Band gap and volume per atom of crystals of space group I4/mmm that contain tellurium

For 7 crystals of space group I4/mmm that contain tellurium, the table gives the band gap and volume per atom. These values come from calculations with PBEsol, carried out in Quantum ESPRESSO. Unlike the other columns, the mean atomic mass needs no calculation beyond the chemical formula.

| crystal | band gap (eV) | volume per atom (Å³) | mean atomic mass (u) |
|---|---|---|---|
| Pb5Te4Se | 0.37 | 32.4 | 162.54 |
| SnPb4Te5 | 0.37 | 32.9 | 158.55 |
| Pb5Te4S | 0.27 | 31.9 | 157.85 |
| Ba2HfTe4 | 0.00 | 37.1 | 137.65 |
| Ba2TiTe4 | 0.00 | 34.6 | 118.99 |
| La2TeS2 | 1.07 | 28.9 | 93.91 |
| La2TeO2 | 2.01 | 21.5 | 87.48 |

The band gap and the volume per atom tend to run against each other. Where the band gap is larger, the volume per atom is mostly smaller. One exception is SnPb4Te5 compared with Pb5Te4S. Although the band gap of SnPb4Te5 is larger, at 0.37 eV against 0.27 eV, its volume per atom of 32.9 Å³ is larger than the 31.9 Å³ of Pb5Te4S.

With PBEsol, the calculated band gaps tend to come out smaller than the measured values.